For 10 crystals that contain dysprosium, the volume per atom and formation energy were obtained from PBE calculations carried out with VASP, and the results are collected in the following table. The column for mean atomic mass follows from the formula of each crystal and does not depend on the calculations.

```
crystal      structure  mean atomic mass (u)  volume per atom (Å³)  formation energy (eV/atom)
Sr3Dy2Cd4Co     P4/mmm                   110                  28.7                       -0.12
Ba3DyCrS6         R-3c                    74                  25.6                       -2.13
Dy8Ga3Co        P6_3mc                   131                  25.1                       -0.41
DyFePd            Pnma                   108                  19.1                       -0.32
Dy3Mn6Si2        I-42m                    79                  16.5                       -0.21
Dy4Fe3C5          C2/m                    73                  15.0                       -0.24
DyAl6GaFe5        Imm2                    52                  14.4                       -0.39
DyMn8As2P3        Pmmn                    60                  13.5                       -0.50
DyCrB2            Imma                    59                  13.3                       -0.17
Dy2Fe17C3         R-3m                    60                  12.1                       -0.09
```

Among the crystals in the table, Sr3Dy2Cd4Co has the largest volume per atom, at 28.7 Å³, while Dy2Fe17C3 has the smallest, at 12.1 Å³. A larger volume per atom is usually accompanied by a higher mean atomic mass in this table. An exception is DyAl6GaFe5 compared with Dy2Fe17C3. Its volume per atom is larger: 14.4 Å³ versus 12.1 Å³. Its mean atomic mass is lower: 52 u versus 60 u. The same irregularity appears in the comparison of Ba3DyCrS6 with DyFePd, where Ba3DyCrS6 combines the larger volume per atom (25.6 Å³, against 19.1 Å³) with a mean atomic mass that is lower (74 u, against 108 u). Splitting the table into the 4 crystals that contain iron and the remainder gives mean volumes per atom of 15.2 Å³ and 20.4 Å³, respectively. For Ba3DyCrS6 the volume per atom is 25.6 Å³ and for Dy8Ga3Co it is 25.1 Å³, nearly the same value, but the mean atomic mass is 74 u for the former and 131 u for the latter.